Films with (11-20) faces: minimum direct gap, electron affinity and ionisation energy

Listed are 9 films with (11-20) faces. For each, minimum direct gap, electron affinity and ionisation energy were calculated with r2SCAN+SOC, using the unnamed plane-wave code. All structures had been relaxed beforehand using PBEsol.

| crystal | crystal structure | film | minimum direct gap (eV) | electron affinity (eV) | ionisation energy (eV) |
|---|---|---|---|---|---|
| ZnSiSb2(11-20) | R3m | 4.3 Å | 0.85 | 4.415 | 5.236 |
| TaPC2(11-20) | R3m | 6.1 Å | 0.48 | 3.827 | 4.053 |
| InCuO2(11-20) | P3m1 | 3.4 Å | 1.14 | 4.036 | 5.080 |
| GaInTe2(11-20) | R-3m | 4.2 Å | 0.63 | 4.702 | 5.330 |
| Ga2SbAs(11-20) | R3m | 10.4 Å | 0.76 | 4.158 | 4.825 |
| InBP2(11-20) | R3m | 3.6 Å | 1.44 | 4.140 | 5.557 |
| GePb2C(11-20) | R3m | 4.0 Å | 0.53 | 4.029 | 4.529 |
| ZnSnSbAs(11-20) | R3m | 4.3 Å | 1.09 | 4.265 | 5.051 |
| ZrSiC2(11-20) | P3m1 | 6.6 Å | 0.34 | 3.594 | 3.921 |

Crystals with a higher ionisation energy tend to have a larger electron affinity. InCuO2(11-20) departs from the tendency relative to Ga2SbAs(11-20): ionisation energy 5.080 eV against 4.825 eV, electron affinity 4.036 eV against 4.158 eV. Its electron affinity is thus smaller although its ionisation energy is higher.